### Table of gap between filled and empty levels and maximum atomic spin moment for point defects in crystals that contain germanium

This table collects calculated gap between filled and empty levels and maximum atomic spin moment for 7 point defects in crystals that contain germanium. All values come from HSE06@PBE calculations carried out in GPAW. The crystal structures had previously been relaxed with PBE.

```
crystal    crystal structure                                     defect  gap between filled and empty levels (eV)  max. spin moment of an atom (μB)
Zn2SiGeN4                 Pc  N vacancy (site 2 of 4), cell of 31 atoms                                       0.8                             0.138
Si2GeN4                   Cc         N-on-Ge antisite, cell of 28 atoms                                       1.3                             0.144
SiGeN2O                 P2_1                 Sb-doped, cell of 30 atoms                                       1.3                             0.182
Si3Ge3N8                  C2                                    6.25% O                                       1.1                             0.213
SiGeO4                C222_1                                    12.5% N                                       3.0                             0.294
In2Ge2O7                C2/m                                    14.3% N                                       2.2                             0.295
GeSnS4                     –        Ge vacancy, sheet, cell of 23 atoms                                       1.5                             0.314
```

There is a general tendency for the maximum atomic spin moment to be larger in crystals with a larger gap between filled and empty levels. One exception is SiGeO4 with 12.5% N: its gap between filled and empty levels of 3.0 eV is larger than the 1.5 eV of the Ge vacancy in GeSnS4, but its maximum atomic spin moment, 0.294 μB, is smaller than that of the Ge vacancy in GeSnS4, 0.314 μB. The 4 crystals that contain nitrogen have a mean maximum atomic spin moment of 0.169 μB, against 0.301 μB for the others.